### Crystals that contain silicon: formation energy and minimum direct gap

For 11 crystals that contain silicon we give the formation energy and minimum direct gap. All values were computed with LDA using VASP 6.6.1.

```
crystal             formation energy (eV/atom)  minimum direct gap (eV)
LiSi2N3 (Cmc2_1)                       -1.4865                      5.5
SiGeSnN4 (P2_1/m)                      -0.5499                      1.9
ZnSiN2 (Pna2_1)                        -1.1213                      3.9
SiGe3 (P-4m2)                           0.0129                      0.6
ZrSiO4 (I4_1/amd)                      -3.5771                      5.1
Hf3Si5C8 (P-4)                         -0.0474                      0.4
ZrHf2Si2SnO12 (C2)                     -3.0342                      3.8
Si3Ge4Sn (P-43m)                        0.0490                      0.2
ZrSi5N8 (I-4)                          -1.3197                      3.4
Si3SnO8 (P3)                           -2.7230                      3.5
SiC (Pnnm)                              0.1013                      1.7
```

At 0.1013 eV/atom, the formation energy of SiC is the highest in the table. That of ZrSiO4, -3.5771 eV/atom, is the lowest. Crystals with a higher formation energy mostly have a smaller minimum direct gap. The tendency does not hold for LiSi2N3 and ZrHf2Si2SnO12. Although LiSi2N3 has the higher formation energy of the two (-1.4865 eV/atom, -3.0342 eV/atom), its minimum direct gap of 5.5 eV is larger than the 3.8 eV of ZrHf2Si2SnO12.